Electron affinity and mean nearest-neighbour distance of films with (110) faces

The table below lists the electron affinity and mean nearest-neighbour distance of 10 films with (110) faces, calculated with LDA in SIESTA.

| crystal | crystal structure | film | electron affinity (eV) | mean nearest-neighbour distance (Å) |
|---|---|---|---|---|
| CdSe(110) | zinc blende | 10.8 Å | 4.62 | 2.5934 |
| SrSe(110) | rock salt | 15.4 Å | 2.08 | 3.0155 |
| CaTe(110) | rock salt | 11.1 Å | 2.83 | 3.0558 |
| ScInN2(110) | P4/mmm | 4.6 Å | 3.88 | 2.1694 |
| SnO2(110) | – | 7 Å, Sn at the surface | 5.50 | 2.0164 |
| Cd2TeSe(110) | – | 9 Å, Se at the surface | 4.40 | 2.6471 |
| InSb(110) | – | 9 Å, Sb at the surface | 3.99 | 2.8098 |
| BaSrTe2(110) | – | 9 Å, Ba at the surface | 2.00 | 3.2572 |
| InAs(110) | zinc blende | 4.4 Å | 3.71 | 2.5827 |
| GeSnSe2(110) | Cmc2_1 | 12.5 Å | 4.08 | 2.6351 |

As a rule, where the electron affinity was larger, the mean nearest-neighbour distance was smaller. Against the tendency, Cd2TeSe(110) shows a larger electron affinity than ScInN2(110) (4.40 eV vs. 3.88 eV), while its mean nearest-neighbour distance is larger (2.6471 Å vs. 2.1694 Å). The largest mean nearest-neighbour distance in the table belonged to BaSrTe2(110), at 3.2572 Å, and the smallest to SnO2(110), at 2.0164 Å.